**Calculated band gaps for crystals that contain zinc**

The table summarizes the band gaps computed for 12 crystals that contain zinc, using the mBJ method as implemented in VASP. All calculations were carried out on structures previously relaxed with PBE. Mean atomic masses were obtained from the formulae rather than from the calculations.

```
crystal        structure  band gap (eV)  mean atomic mass (u)
MgZnO2            P4/mmm           3.41                    30
MgZn3O4           Pmc2_1           3.02                    36
ZnCdO2            Pmc2_1           1.79                    52
Zn4TeSeS2            R3m           1.58                    67
Zn6CdHgSe8            Cm           1.69                    84
Zn2TeSe            P-4m2           2.13                    84
Zn3HgSe4            P3m1           1.32                    89
ZnPbAsP       I2_12_12_1           0.00                    95
ZnTe         zinc blende           2.35                    96
Zn2Pb2TeSe3         Fmm2           1.32                   114
HgZnTe2              R3m           0.74                   130
HgZnTe2            P-4m2           0.91                   130
```

The band gaps range from 0.00 eV for ZnPbAsP to 3.41 eV for MgZnO2. A broad inverse correlation between mean atomic mass and band gap is observed, with a higher mean atomic mass mostly going together with a smaller band gap. This tendency is not followed by ZnTe and Zn4TeSeS2. Although the mean atomic mass of ZnTe is higher (96 u against 67 u), its band gap of 2.35 eV is larger than the 1.58 eV of Zn4TeSeS2. Averaged over the 3 crystals that contain oxygen, the band gap amounts to 2.74 eV. The average over the rest of the table is 1.34 eV. Similar mean atomic masses are obtained for ZnPbAsP and ZnTe (95 u against 96 u), whereas their band gaps are clearly distinct (0.00 eV against 2.35 eV).

No conclusion on whether each of these crystals can be made is drawn from these calculations. Some of them exist only as models.